We start with 12 crystals of space group P3m1. Their volume per atom and formation energy were calculated with r2SCAN+rVV10 in VASP, and the table shows the results.

| crystal | volume per atom (Å³) | formation energy (eV/atom) |
|---|---|---|
| SiSn3C2 | 18.796 | 0.464 |
| SiGe3Pb2 | 27.948 | 0.323 |
| AsTeI | 32.000 | -0.253 |
| GeBiSb3S7 | 23.861 | -0.322 |
| GaB5AsN5 | 9.459 | -0.353 |
| AlAgSb2Se5 | 23.607 | -0.379 |
| SbTeI | 36.544 | -0.394 |
| Mo4Te6SeS | 23.984 | -0.415 |
| TaPt2Te3Se3 | 24.503 | -0.458 |
| PtSnS4 | 21.159 | -0.545 |
| ZrPCl | 23.900 | -1.369 |
| Hf2TaSe4S2 | 23.200 | -1.414 |

SiSn3C2 stands out with the highest formation energy in the table (0.464 eV/atom), while the lowest formation energy belongs to Hf2TaSe4S2 (-1.414 eV/atom). There is no obvious tendency connecting volume per atom and formation energy in this table, so one cannot be used to guess the other. A similar volume per atom does not guarantee a similar formation energy. AlAgSb2Se5 has 23.607 Å³ and Hf2TaSe4S2 has 23.200 Å³, yet their formation energy values are -0.379 eV/atom and -1.414 eV/atom.